### Poisson's ratio, longitudinal speed of sound and volume per atom of crystals that contain niobium

The table below lists the Poisson's ratio, longitudinal speed of sound and volume per atom of 11 crystals that contain niobium. All values were calculated with PBEsol in VASP 6.6.1.

```
crystal      structure  Poisson's ratio  longitudinal speed of sound (km/s)  volume per atom (Å³)
NbB               Cmcm            0.196                                 8.6                11.209
Li7NbO6             R3            0.253                                 7.6                 9.152
Nb2Cr2CN          P4mm            0.257                                 8.2                11.089
NbAg3Te3S          R3m            0.281                                 2.8                29.538
ScNbO4            Cmmm            0.299                                 8.2                11.773
Y2TaNbO8            P2            0.303                                 6.2                12.058
NbW2Mo            P4mm            0.306                                 5.5                15.997
NbMo2             Fmmm            0.316                                 6.3                15.972
Nb2W3             R-3m            0.325                                 5.2                16.329
KNbO3              R3m            0.343                                 6.5                12.832
ZrNb2      cubic Laves            0.406                                 4.9                19.504
```

The largest volume per atom in the table was found for NbAg3Te3S, at 29.538 Å³, while the smallest volume per atom was that of Li7NbO6, at 9.152 Å³. Crystals with a larger volume per atom tended to have a lower longitudinal speed of sound.

The trend was broken by NbB and Li7NbO6: although the volume per atom of NbB (11.209 Å³) was larger than that of Li7NbO6 (9.152 Å³), its longitudinal speed of sound (8.6 km/s) was higher than that of Li7NbO6 (7.6 km/s). The mean volume per atom was 11.454 Å³ for the 4 crystals that contain oxygen and 17.091 Å³ for the remaining ones.